Calculated density of states near the Fermi level, maximum atomic spin moment and degree of spin polarisation near the Fermi level are given for 6 crystals of four elements. The calculations were done with MS2 in GPAW. A separate method, PBEsol, was used earlier to relax the structures.

```
crystal     structure  DOS within 0.2 eV of the Fermi level (states/eV per atom)  max. spin moment of an atom (μB)  degree of spin polarisation (%)
Cs2MnTlF6       Fm-3m                                                        0.3                             3.701                              100
Cs2MnTlCl6      Fm-3m                                                        0.2                             3.815                              100
FeCoNiPt         Pmmm                                                        0.4                             3.021                                9
FeCoPdPt         Pmmm                                                        0.4                             3.158                               13
Sr2CoTeO6        I4/m                                                        0.5                             2.521                              100
Cs2MnTlH6       Fm-3m                                                        0.1                             3.397                               99
```

Of all entries, the density of states near the Fermi level of Sr2CoTeO6 is highest (0.5 states/eV per atom). That of Cs2MnTlH6 is lowest (0.1 states/eV per atom). In most cases, a higher density of states near the Fermi level goes with a smaller maximum atomic spin moment. Exceptions may occur. Against this tendency, the maximum atomic spin moment of Cs2MnTlF6 (3.701 μB) is larger than that of Cs2MnTlH6 (3.397 μB), although Cs2MnTlF6 has a higher density of states near the Fermi level (0.3 states/eV per atom against 0.1 states/eV per atom). A mean density of states near the Fermi level of 0.2 states/eV per atom is obtained for the 3 crystals that contain thallium. The remaining crystals give 0.4 states/eV per atom.

It cannot be concluded from calculations of this kind that every crystal listed can be made. Some of them exist only on paper.